# Crystals with the rutile structure: lattice parameter c and transverse speed of sound

The table holds calculated lattice parameter c and transverse speed of sound for 9 crystals with the rutile structure. All runs used PBEsol in the unnamed code.

```
crystal   c (Å)  transverse speed of sound (km/s)
MnF2     3.2729                              2.62
CoF2     3.1892                              2.65
ZnF2     3.1284                              2.69
NiF2     3.0393                              2.93
NbO2     2.8854                              4.10
GeO2     2.8842                              4.64
Ti2N     3.0028                              5.01
TiO2     2.9390                              5.12
SiO2     2.6783                              7.03
```

Of all entries, SiO2 shows the highest transverse speed of sound, 7.03 km/s. At the other end is MnF2, with 2.62 km/s. On the whole, a higher transverse speed of sound mostly comes with a smaller lattice parameter c here. Compare Ti2N with NbO2: Ti2N has the higher transverse speed of sound (5.01 km/s versus 4.10 km/s), but a lattice parameter c (3.0028 Å) that is larger than that of NbO2 (2.8854 Å).